The following table covers 17 crystals that contain oxygen and gives their band gaps as calculated with LDA in GPAW. We relax all structures with rev-vdW-DF2 before these calculations. The calculations do not produce the mean atomic mass. The formula determines it.

```
crystal,mean atomic mass (u),band gap (eV)
GeSiO3 (R-3),30,2.76
FeCuO4 (Amm2),31,0.00
CoCuO4 (Amm2),31,0.00
TiWO5 (Pmc2_1),45,1.21
WSiSnO6 (R3),47,1.27
CdFeO2 (P4/mmm),50,0.00
SrO (P4/nmm),52,3.05
GaInO2 (Pna2_1),54,0.93
CdGeO2 (Pnma),54,1.55
Cd2Sb2O5 (P-3m1),61,0.00
TiPbSO2 (Pmm2),64,0.58
BaSnCO (P3m1),71,0.00
ZnSnPb2O5 (P3m1),75,0.00
Sn3PbO4 (Cm),78,1.29
Te3CO (Cm),82,0.00
SnPbO2 (Cm),89,1.32
SnPb3O4 (Imma),101,0.80
```

WSiSnO6 and Sn3PbO4 have nearly the same band gap, 1.27 eV and 1.29 eV, but clearly different mean atomic masses, 47 u and 78 u. These results do not tie the mean atomic mass to the band gap in any consistent way. These calculations do not establish that every crystal here can be made. Some exist only on paper.